## Net spin moments per atom of crystals of space group C2

The table below lists the net spin moments per atom of 10 crystals of space group C2, which I calculated with r2SCAN in VASP. The crystal structures were relaxed beforehand with PBE+U. The column with the mean atomic mass comes from the formula alone.

| crystal | net moment per atom (μB) | mean atomic mass (u) |
|---|---|---|
| Mg3NiSi4O12 | 0.10 | 21.8 |
| Li5Mn2Fe5O12 | 0.06 | 25.7 |
| V4MnNiO12 | 0.39 | 28.3 |
| MgMn9Zn2O16 | 0.18 | 32.3 |
| ZnCr2Co3O8 | 0.00 | 33.9 |
| SrAlNiO4 | 0.00 | 33.9 |
| CaYFe4O7 | 0.00 | 35.7 |
| LiFeSb2O7 | 0.00 | 38.0 |
| Ba3Ti4Cr2O15 | 0.17 | 39.5 |
| Ba3V4O9 | 0.50 | 47.5 |

Comparing net spin moment per atom with mean atomic mass across these crystals gives no recognisable trend. Mean net spin moment per atom: 0.02 μB for the 3 crystals that contain iron, 0.19 μB for the others.